The table below lists the volume per atom, density of states near the Fermi level and density of 12 crystals that contain gold, calculated at the SG4 level with VASP. Mean atomic masses are taken from the formulae rather than from the calculations.

```
crystal    structure  mean atomic mass (u)  volume per atom (Å³)  DOS within 0.2 eV of the Fermi level (states/eV per atom)  density (g/cm³)
In2Cu2Au        P3m1                 110.7                 17.49                                                       0.26             10.5
CuAgAuSn        Pmmm                 121.8                 16.85                                                       0.30             12.0
CuAu7          Fm-3m                 180.3                 16.35                                                       0.31             18.3
AlInAu6       P4/mmm                 165.5                 17.13                                                       0.32             16.0
AuSn       NiAs type                 157.8                 22.39                                                       0.32             11.7
In2AuPd2        P3m1                 127.9                 18.86                                                       0.39             11.3
InAu2PdSb       P3m1                 147.4                 21.02                                                       0.39             11.6
InAu2SnSb       P3m1                 149.8                 23.62                                                       0.43             10.5
HfAu7Pt         Imm2                 194.7                 17.00                                                       0.49             19.0
In2Ni2Au        P3m1                 108.8                 16.59                                                       0.52             10.9
Nb3Au4        I4/mmm                 152.4                 17.11                                                       0.75             14.8
In2Ni3Au      P6/mmm                 100.4                 16.35                                                       0.80             10.2
```

The density ranges from 10.2 g/cm³ for In2Ni3Au to 19.0 g/cm³ for HfAu7Pt. On the whole, crystals with a higher mean atomic mass also have a higher density. This does not hold for every pair. InAu2SnSb has the higher mean atomic mass (149.8 u against 121.8 u for CuAgAuSn), yet its density is lower: 10.5 g/cm³ against 12.0 g/cm³. For InAu2SnSb, the volume per atom is 23.62 Å³, against 16.85 Å³ for CuAgAuSn. That is why InAu2SnSb is the less dense crystal, even though its atoms are heavier. InAu2SnSb and Nb3Au4 are almost level on mean atomic mass, at 149.8 u and 152.4 u, yet the density is 10.5 g/cm³ for the one and 14.8 g/cm³ for the other. The calculations do not indicate which of these crystals can be made. Some have so far been described only on paper.